The table lists band gap, mean nearest-neighbour distance, effective electron mass and density for 9 crystals of space group Pm that contain oxygen, calculated with PBEsol in ABINIT 10.8.3.

```
crystal,band gap (eV),mean nearest-neighbour distance (Å),electron mass (mₑ),density (g/cm³)
SiGeSn2O8,1.465,1.899,0.2,6.217
Si2GeSnO8,2.293,1.832,0.3,5.612
ZrSiGeSnO8,1.808,1.900,0.4,5.771
ZrHfGeSnO8,2.046,1.996,0.4,6.980
Li4H8Br3ClO4,4.547,1.450,0.4,2.614
Rb3NaLi4O4,2.280,2.145,0.4,3.268
RbNa3Li4O4,2.493,2.087,0.4,2.778
RbNaH2O2,2.598,1.481,0.5,2.502
Ba2SeSO6,3.725,1.850,0.9,4.827
```

In most cases a larger band gap comes with a lower density. Ba2SeSO6 and RbNa3Li4O4 run against this: Ba2SeSO6 has the larger band gap (3.725 eV against 2.493 eV), yet its density is higher, 4.827 g/cm³ against 2.778 g/cm³. The density is highest for ZrHfGeSnO8 and lowest for RbNaH2O2, at 6.980 g/cm³ and 2.502 g/cm³.

With PBEsol, expect band gaps somewhat smaller than the measured ones.